### The minimum direct gap and surface energy of films with (11-20) faces from calculation

Using SIESTA, I obtained the minimum direct gap and surface energy of 19 films with (11-20) faces at the AM05 level. These calculated values are listed in the table.

```json
[
  {"crystal": "AlN(11-20)", "crystal structure": "wurtzite", "film": "9.4 Å", "minimum direct gap (eV)": 3.1, "surface energy (J/m²)": 2.52},
  {"crystal": "LaLuO3(11-20)", "crystal structure": "P3m1", "film": "5.6 Å", "minimum direct gap (eV)": 3.3, "surface energy (J/m²)": 1.29},
  {"crystal": "TiHgN2(11-20)", "crystal structure": "P3m1", "film": "3.4 Å", "minimum direct gap (eV)": 1.6, "surface energy (J/m²)": 1.16},
  {"crystal": "LiTaO3(11-20)", "crystal structure": "R-3", "film": "7.9 Å", "minimum direct gap (eV)": 4.2, "surface energy (J/m²)": 1.08},
  {"crystal": "RbLaO2(11-20)", "crystal structure": "R-3m", "film": "5.6 Å", "minimum direct gap (eV)": 2.0, "surface energy (J/m²)": 0.96},
  {"crystal": "AlP(11-20)", "crystal structure": "wurtzite", "film": "5.8 Å", "minimum direct gap (eV)": 1.5, "surface energy (J/m²)": 0.92},
  {"crystal": "KYS2(11-20)", "crystal structure": "R-3m", "film": "8.1 Å", "minimum direct gap (eV)": 2.4, "surface energy (J/m²)": 0.67},
  {"crystal": "SbAs(11-20)", "crystal structure": "R3m", "film": "10.1 Å", "minimum direct gap (eV)": 0.2, "surface energy (J/m²)": 0.47},
  {"crystal": "GaIn2Sb3(11-20)", "crystal structure": "P3m1", "film": "6.8 Å", "minimum direct gap (eV)": 0.6, "surface energy (J/m²)": 0.44},
  {"crystal": "MgZnSe2(11-20)", "crystal structure": "P3m1", "film": "8.2 Å", "minimum direct gap (eV)": 2.6, "surface energy (J/m²)": 0.36},
  {"crystal": "Cd2SeS(11-20)", "crystal structure": "P3m1", "film": "6.3 Å", "minimum direct gap (eV)": 2.1, "surface energy (J/m²)": 0.33},
  {"crystal": "ZnHgS2(11-20)", "crystal structure": "R3m", "film": "7.9 Å", "minimum direct gap (eV)": 1.7, "surface energy (J/m²)": 0.31},
  {"crystal": "NaBiSeS(11-20)", "crystal structure": "R3m", "film": "4.1 Å", "minimum direct gap (eV)": 2.4, "surface energy (J/m²)": 0.30},
  {"crystal": "ZnTe(11-20)", "crystal structure": "wurtzite", "film": "10.7 Å", "minimum direct gap (eV)": 2.1, "surface energy (J/m²)": 0.27},
  {"crystal": "HgCdTe2(11-20)", "crystal structure": "P3m1", "film": "6.9 Å", "minimum direct gap (eV)": 1.7, "surface energy (J/m²)": 0.21},
  {"crystal": "CdHgTeSe(11-20)", "crystal structure": "R3m", "film": "4.5 Å", "minimum direct gap (eV)": 1.8, "surface energy (J/m²)": 0.20},
  {"crystal": "Hg2TeS(11-20)", "crystal structure": "R3m", "film": "4.4 Å", "minimum direct gap (eV)": 1.7, "surface energy (J/m²)": 0.17},
  {"crystal": "CsClO3(11-20)", "crystal structure": "R3m", "film": "12.7 Å", "minimum direct gap (eV)": 4.9, "surface energy (J/m²)": 0.14},
  {"crystal": "Ca2SbBr(11-20)", "crystal structure": "P-6m2", "film": "10.6 Å", "minimum direct gap (eV)": 1.3, "surface energy (J/m²)": 0.11}
]
```

Knowing the surface energy of a crystal here gives no clear indication of its minimum direct gap. The calculated minimum direct gap is smallest for SbAs(11-20), with 0.2 eV, and largest for CsClO3(11-20), with 4.9 eV.